**Table of lattice parameter a and density: crystals of space group Pm-3m that contain carbon**

Listed here are the lattice parameter a and density of 13 crystals of space group Pm-3m that contain carbon, as obtained from PET-MAD-S 1.6 calculations run in UPET. Unlike the other columns, the mean atomic mass is taken from the formula, not from the calculations.

```
crystal,a (Å),density (g/cm³),mean atomic mass (u)
Ta3MoC4,4.4352,13.1,85.86
Ti3AlC,4.1673,4.2,36.52
Y3GaC,4.8461,5.1,69.69
NbW3C4,4.3882,13.6,86.56
AlCo3C,3.6879,7.1,43.16
Ti3WC4,4.3369,7.6,46.94
Nb3WC4,4.4598,9.6,63.83
V3WC4,4.2232,8.5,48.09
Lu3InC,4.7414,10.2,130.35
Ta3WC4,4.4319,14.8,96.84
Sc3InC,4.5398,4.6,52.34
ZrTa3C4,4.5210,12.3,85.26
Lu3AlC,4.6929,9.1,112.78
```

As a rule, the lattice parameter a is larger where the mean atomic mass is higher, though the rule is not strict. One exception is NbW3C4. Its mean atomic mass is higher than that of Sc3InC (86.56 u against 52.34 u), and still its lattice parameter a, at 4.3882 Å, is smaller than that of Sc3InC, at 4.5398 Å. Another such case is Ta3WC4 compared with Y3GaC. The mean atomic mass of Ta3WC4, 96.84 u, is higher than the 69.69 u found for Y3GaC, yet the lattice parameter a of Ta3WC4 (4.4319 Å) is smaller than that of Y3GaC (4.8461 Å). Averaged over the 3 crystals that contain aluminium, the lattice parameter a is 4.1827 Å. The remaining crystals give a mean of 4.4924 Å. The lattice parameter a ranges from 3.6879 Å for AlCo3C to 4.8461 Å for Y3GaC.